Calculated minimum direct gap, electron affinity and ionisation energy for films with (111) faces that contain silicon

Calculated with r2SCAN in VASP 6.6.1, the minimum direct gap, electron affinity and ionisation energy of 8 films with (111) faces that contain silicon are collected in the table below.

```
crystal	crystal structure	film	minimum direct gap (eV)	electron affinity (eV)	ionisation energy (eV)
Ba2Si(111)	antifluorite	9.3 Å	0.6	1.599	2.007
Ca2Si(111)	antifluorite	8.3 Å	1.1	1.834	2.888
Mg2Si(111)	antifluorite	3.7 Å	1.4	2.498	3.655
Si3H(111)	–	9 Å, H-capped, H at the surface	2.2	3.617	4.959
Si(111)	diamond	9.4 Å, H-capped	2.1	3.616	4.966
Si3Br(111)	–	9 Å, H-capped, Br at the surface	1.8	4.418	5.519
Si3Cl(111)	–	9 Å, H-capped, Cl at the surface	1.9	4.700	5.854
Si3F(111)	–	9 Å, H-capped, F at the surface	1.6	5.663	6.768
```

In most pairs, the crystal with the larger electron affinity also has the higher ionisation energy. Si3H(111) and Si(111) run against this tendency: Si3H(111) has the larger electron affinity (3.617 eV against 3.616 eV), yet its ionisation energy is lower, 4.959 eV against 4.966 eV. Of all entries, Si3F(111) reaches the largest electron affinity (5.663 eV) and Ba2Si(111) the smallest (1.599 eV).